# Table of electron affinity, band gap and ionisation energy for films that contain antimony

We calculated the electron affinity, band gap and ionisation energy of 16 films that contain antimony with PW91, using GPAW, and the results are given below. The structures had been relaxed beforehand with PBE.

```
crystal               crystal structure                     film  electron affinity (eV)  band gap (eV)  ionisation energy (eV)
Li2TaSbO6(11-20)                    R-3                    7.8 Å                   5.162            2.0                    7.14
Si15Sb2N18(0001)                      –   7 Å, Sb at the surface                   3.785            1.5                    5.26
In2BiSb(11-20)                      R3m                    4.8 Å                   3.518            0.9                    4.47
GaInSbAs(11-20)                    P3m1                    8.7 Å                   3.828            0.9                    4.76
Al2Ga3Sb5(11-20)                      –   9 Å, Sb at the surface                   3.783            0.8                    4.56
Al4Ga6Sb5As5(11-20)                   –   9 Å, As at the surface                   4.002            0.8                    4.77
AlGa2Sb3(11-20)                    P3m1                    8.8 Å                   3.776            0.8                    4.54
InSb(110)                   zinc blende                    9.4 Å                   3.698            0.8                    4.46
Al2Ga4Sb4AsP(010)                     –    9 Å, P at the surface                   4.087            0.7                    4.75
Al2GaSbAs2(010)                       –  12 Å, Sb at the surface                   4.031            0.6                    4.63
Al4Ga6Bi5Sb5(11-20)                   –   9 Å, Bi at the surface                   3.510            0.6                    4.11
Al4Ga6Sb5P5(11-20)                    –    9 Å, P at the surface                   4.394            0.5                    4.93
GaInSb2(11-20)                      R3m                   11.4 Å                   4.127            0.5                    4.58
Ga2SbP(11-20)                      P3m1                    6.2 Å                   4.654            0.4                    5.07
Co2SbAsS2(001)                     P2_1                   17.2 Å                   4.557            0.3                    4.86
Al5Ga5In5Sb6As9(010)                  –  10 Å, Sb at the surface                   4.121            0.3                    4.42
```

As a tendency, crystals with a higher ionisation energy also showed a larger electron affinity. Si15Sb2N18(0001) and GaInSb2(11-20) went against this. Si15Sb2N18(0001) had the higher ionisation energy, 5.26 eV against 4.58 eV, but its electron affinity, 3.785 eV, was smaller than the 4.127 eV of GaInSb2(11-20).

Another pair that did not follow the tendency was GaInSbAs(11-20) and Al5Ga5In5Sb6As9(010). GaInSbAs(11-20) had the higher ionisation energy (4.76 eV versus 4.42 eV), but its electron affinity was smaller, at 3.828 eV against 4.121 eV. At the top of the range in ionisation energy stood Li2TaSbO6(11-20) with 7.14 eV, and at the bottom Al4Ga6Bi5Sb5(11-20) with 4.11 eV.